## Sheets that contain copper and their calculated layer spacing and mean nearest-neighbour distance

We calculate the layer spacing and mean nearest-neighbour distance of 8 sheets that contain copper with r2SCAN+D3(BJ), using the unnamed code, and collect the values in the table below.

```
crystal          form  layer spacing (Å)  mean nearest-neighbour distance (Å)
Cu2WP2Cl2    2 layers             5.2426                               2.2651
CuSnO2       3 layers             4.4960                               1.9969
CuTe         4 layers             7.0294                               2.5830
CuCl2        2 layers             5.7660                               2.2773
Ca2CuBr2O2   2 layers             8.6202                               2.3751
Cu2Bi2SeSO2  2 layers             8.8617                               2.3184
Cu2WS4       4 layers             5.1852                               2.2506
Cu2SO4       2 layers             3.5679                               1.5945
```

The table shows a general tendency for the layer spacing to increase along with the mean nearest-neighbour distance, although not in every case. The tendency does not hold for CuTe and Cu2Bi2SeSO2. With 2.5830 Å against 2.3184 Å, CuTe has the larger mean nearest-neighbour distance, yet its layer spacing is smaller: 7.0294 Å against 8.8617 Å. The layer spacing is largest for Cu2Bi2SeSO2, at 8.8617 Å, and smallest for Cu2SO4, at 3.5679 Å.